Listed: 15 crystals that contain selenium, with their minimum direct gaps from PBE calculations in ABINIT. The column of mean atomic mass is derived from the formula alone.

```
crystal             mean atomic mass (u)  minimum direct gap (eV)
BeSe (wurtzite)                     44.0                    3.961
CaSe (rock salt)                    59.5                    2.987
SrSe (rock salt)                    83.3                    2.808
Mg5TeSe4 (I-4m2)                    56.5                    1.993
Mg3PbTe2Se2 (Pm)                    86.7                    1.811
Zn2SeS (P3m1)                       60.4                    1.382
Zn3Se2S (P3m1)                      64.4                    1.244
ZnSe (wurtzite)                     72.2                    1.192
ScAgSe2 (I4_1/amd)                  77.7                    1.072
AgBiSe2 (R-3m)                     118.7                    0.878
RuTeSe (Pmn2_1)                    102.5                    0.843
ZnCd2Se3 (I-4m2)                    87.9                    0.605
Cd3Se2S (P3m1)                      87.9                    0.550
Pb4SeS3 (R-3m)                     125.5                    0.472
MgHgSe2 (P6_3mc)                    95.7                    0.253
```

In most cases, the crystal with the larger minimum direct gap has the lower mean atomic mass. SrSe and Zn2SeS go against this. SrSe has the larger minimum direct gap (2.808 eV against 1.382 eV), yet its mean atomic mass is higher: 83.3 u against 60.4 u.

The tendency fails for Mg3PbTe2Se2 and ZnSe too: with 1.811 eV against 1.192 eV, Mg3PbTe2Se2 has the larger minimum direct gap, but with 86.7 u against 72.2 u, its mean atomic mass is higher than that of ZnSe. Minimum direct gap: maximum 3.961 eV (BeSe), minimum 0.253 eV (MgHgSe2).